# Data brief: maximum zone-centre phonon frequency without LO shift, formation energy, mean nearest-neighbour distance and minimum optical phonon frequency of crystals of three elements

Using PET-MAD-S 1.6 in UPET, the maximum zone-centre phonon frequency without LO shift, formation energy, mean nearest-neighbour distance and minimum optical phonon frequency were calculated for 15 crystals of three elements, and the results are tabulated below.

| crystal | structure | max. phonon at Γ, no LO shift (cm⁻¹) | formation energy (eV/atom) | mean nearest-neighbour distance (Å) | min. optical phonon at Γ (cm⁻¹) |
|---|---|---|---|---|---|
| Ba3Al2Pb2 | Immm | 352.8 | -0.5961 | 3.1107 | 37 |
| Li3AuI4 | I4/mmm | 203.4 | -1.1026 | 2.9335 | -40 |
| Y4P2Te3 | P-43m | 223.3 | -1.0554 | 2.9080 | -33 |
| CuAg5Sb2 | Pm | 146.7 | 0.0962 | 2.8937 | 40 |
| K4SnS4 | P-43m | 327.7 | -1.1815 | 2.7663 | 66 |
| Rh2IrSn | I4/mmm | 222.3 | -0.1562 | 2.7633 | 114 |
| Zr2SiGe | Pmmm | 308.5 | -0.5809 | 2.7507 | -46 |
| Hf2SiSn | P2_1/m | 371.3 | -0.5438 | 2.6820 | 81 |
| TiTaSi2 | Immm | 387.3 | -0.3817 | 2.5699 | -44 |
| ZrNbSi4 | Amm2 | 446.0 | -0.5524 | 2.5394 | 132 |
| PdPtGe2 | Pmn2_1 | 236.4 | -0.4579 | 2.4917 | 63 |
| Cu3SbP | P-6m2 | 449.8 | 0.1746 | 2.2824 | -80 |
| TaNbS8 | P422 | 397.2 | -0.7023 | 2.2483 | 80 |
| Ga2BP3 | P3m1 | 720.1 | -0.2947 | 2.1582 | 82 |
| TaV2N3 | P-6m2 | 671.9 | -1.3434 | 2.1061 | 173 |

The mean nearest-neighbour distance and the maximum zone-centre phonon frequency without LO shift broadly run in opposite directions: crystals with a larger mean nearest-neighbour distance generally have a lower maximum zone-centre phonon frequency without LO shift. Compare Ba3Al2Pb2 with Rh2IrSn: the mean nearest-neighbour distance is 3.1107 Å against 2.7633 Å, so larger for Ba3Al2Pb2, while the maximum zone-centre phonon frequency without LO shift of Ba3Al2Pb2 is higher, 352.8 cm⁻¹ against 222.3 cm⁻¹. Hf2SiSn and PdPtGe2 also run against the tendency. The mean nearest-neighbour distance of Hf2SiSn is larger (2.6820 Å versus 2.4917 Å), but its maximum zone-centre phonon frequency without LO shift is higher than that of PdPtGe2 (371.3 cm⁻¹ versus 236.4 cm⁻¹). Of all the entries, Ga2BP3 has the highest maximum zone-centre phonon frequency without LO shift, at 720.1 cm⁻¹. The lowest maximum zone-centre phonon frequency without LO shift, 146.7 cm⁻¹, is found for CuAg5Sb2.

Negative entries in the phonon table denote imaginary frequencies, which indicate that the structure is not stable in this form.